The electron affinity, band gap and ionisation energy of films with (110) faces

Calculations with RPBE in VASP give the electron affinity, band gap and ionisation energy of the 10 films with (110) faces listed below. The structures used here come from an earlier relaxation with PBEsol.

| crystal | crystal structure | film | electron affinity (eV) | band gap (eV) | ionisation energy (eV) |
|---|---|---|---|---|---|
| GaAs(110) | zinc blende | 6.0 Å | 4.631 | 0.26 | 4.89 |
| AlSb(110) | zinc blende | 8.7 Å | 4.061 | 0.72 | 4.78 |
| AlAs(110) | zinc blende | 14.1 Å | 4.401 | 0.86 | 5.26 |
| SnO2(110) | rutile | 13.5 Å | 6.417 | 0.92 | 7.34 |
| TiSnS4(110) | Imma | 10.0 Å | 5.180 | 0.94 | 6.12 |
| InAs(110) | zinc blende | 8.6 Å | 3.865 | 0.94 | 4.81 |
| LiAgCl2(110) | P4/mmm | 8.0 Å | 3.234 | 1.51 | 4.74 |
| ZrO2(110) | I4_1/amd | 4.2 Å | 2.364 | 2.76 | 5.13 |
| PbCl2(110) | fluorite | 12.2 Å | 2.980 | 3.43 | 6.41 |
| ZrHfO4(110) | I4_1/a | 7.1 Å | 2.033 | 3.60 | 5.63 |

Crystals with a larger electron affinity mostly have a smaller band gap. The tendency does not hold for TiSnS4(110) and AlSb(110). The electron affinity of TiSnS4(110) is larger (5.180 eV against 4.061 eV), but its band gap is larger (0.94 eV against 0.72 eV). The 3 crystals that contain arsenic have a mean band gap of 0.69 eV, the others one of 1.98 eV. Of all entries, ZrHfO4(110) shows the largest band gap and GaAs(110) the smallest band gap.